# Crystals of space group Pa-3: lattice parameter a and density

Recorded below are the lattice parameter a and density of 17 crystals of space group Pa-3. Every value was calculated with rev-vdW-DF2 using VASP 6.6.1.

| crystal | a (Å) | density (g/cm³) |
|---|---|---|
| Te2C | 7.4612 | 4.273 |
| TiTe2 | 6.8121 | 6.368 |
| GeSe2 | 6.7125 | 5.064 |
| PtSb2 | 6.5224 | 10.499 |
| MgSe2 | 6.4649 | 4.480 |
| TiSe2 | 6.2972 | 5.474 |
| MoSe2 | 6.2546 | 6.892 |
| PdSe2 | 6.2264 | 7.274 |
| SiSe2 | 6.1936 | 5.201 |
| NbS2 | 6.0680 | 4.668 |
| GeS2 | 6.0207 | 4.162 |
| RuSe2 | 5.9786 | 8.051 |
| TiS2 | 5.9776 | 3.482 |
| WS2 | 5.8977 | 8.029 |
| CrS2 | 5.6894 | 4.188 |
| RuS2 | 5.6306 | 6.146 |
| N | 5.5027 | 1.117 |

As far as this table goes, the density does not follow the lattice parameter a in any clear way.